**Table of Young's modulus and volume per atom for crystals that contain nitrogen**

This entry covers 7 crystals that contain nitrogen. Their Young's modulus and volume per atom come from PET-MAD-S 1.6 calculations run in UPET 0.3.1.

```
crystal           Young's modulus (GPa)  volume per atom (Å³)
Y4N3F3 (C2)                       92.41                15.870
Zr2VN3 (P-6m2)                   366.19                11.106
Lu4PN3 (Pm-3m)                   293.22                15.272
Ta2W2MoN5 (P3m1)                 315.43                10.387
Ti6CN5 (P2/m)                    394.61                 9.673
HfMo2N3 (P-6m2)                  420.96                10.635
YGa2InN4 (P2/m)                  216.87                11.428
```

Looking at the Young's modulus, Y4N3F3 is at the low end of the table with 92.41 GPa and HfMo2N3 at the high end with 420.96 GPa. Crystals with a higher Young's modulus mostly have a smaller volume per atom. Zr2VN3 does not fit this tendency. Its Young's modulus is higher than that of Ta2W2MoN5 (366.19 GPa against 315.43 GPa), yet its volume per atom is larger (11.106 Å³ against 10.387 Å³).